**Fermi velocity and product of resistivity and mean free path in a set of crystals of two elements**

Listed here are 11 crystals of two elements together with their Fermi velocity and product of resistivity and mean free path. The values come from PBEsol calculations run in the unnamed plane-wave code.

| crystal | structure | mean Fermi velocity (×10⁵ m/s) | resistivity × mean free path (×10⁻¹⁶ Ω m²) |
|---|---|---|---|
| CoB | CsCl type | 2.9 | 11.270 |
| MgAg3 | Cu3Au type | 12.6 | 8.595 |
| TiAl | CsCl type | 2.7 | 8.282 |
| HfCl2 | fluorite | 2.1 | 12.346 |
| Cu3Pt | P-6m2 | 8.3 | 7.883 |
| Rh2P | antifluorite | 8.9 | 9.609 |
| In2Ag | antifluorite | 12.6 | 10.020 |
| IrRu3 | P-6m2 | 6.1 | 5.239 |
| AgSn3 | P-3m1 | 9.2 | 8.850 |
| AgW3 | Cmmm | 5.4 | 8.466 |
| NbPt | NiAs type | 3.5 | 8.530 |

At 12.346 ×10⁻¹⁶ Ω m², the product of resistivity and mean free path of HfCl2 is the largest in the set. At the other end is IrRu3, with 5.239 ×10⁻¹⁶ Ω m². Across these entries, the Fermi velocity and the product of resistivity and mean free path vary without an evident pattern between them.